# Crystals that contain iodine and their computed density, formation energy and volume per atom

Below are density, formation energy and volume per atom of 9 crystals that contain iodine. They come from SevenNet-l3i5 calculations run in SevenNet 0.13.0. The mean atomic mass column is derived from the formula alone.

| crystal | structure | mean atomic mass (u) | density (g/cm³) | formation energy (eV/atom) | volume per atom (Å³) |
|---|---|---|---|---|---|
| GaI3O9 | P6_3 | 46 | 4.913 | −0.6306 | 15.5 |
| FeBiI | Pmn2_1 | 131 | 9.103 | 0.1415 | 23.8 |
| CuI | zinc blende | 95 | 5.697 | −0.2469 | 27.8 |
| AlGaAg2As2I2 | C2 | 90 | 5.036 | −0.2225 | 29.5 |
| Ca6As2I2Br3Cl | P-4m2 | 66 | 3.466 | −1.7451 | 31.5 |
| TlI | CsCl type | 166 | 7.064 | −0.7399 | 38.9 |
| CsMnI3 | P6_3/mmc | 114 | 4.517 | −1.0329 | 41.8 |
| Cs3IO | P6_3/mmc | 108 | 4.215 | −1.3053 | 42.7 |
| KTlI2 | P-3m1 | 124 | 4.522 | −1.1820 | 45.6 |

The volume per atom ranges from 15.5 Å³ for GaI3O9 to 45.6 Å³ for KTlI2. Crystals with a higher formation energy mostly have a smaller volume per atom. One exception involves AlGaAg2As2I2 and GaI3O9. Of the two, AlGaAg2As2I2 has the higher formation energy, −0.2225 eV/atom to −0.6306 eV/atom. Its volume per atom, at 29.5 Å³, is larger than the 15.5 Å³ of GaI3O9.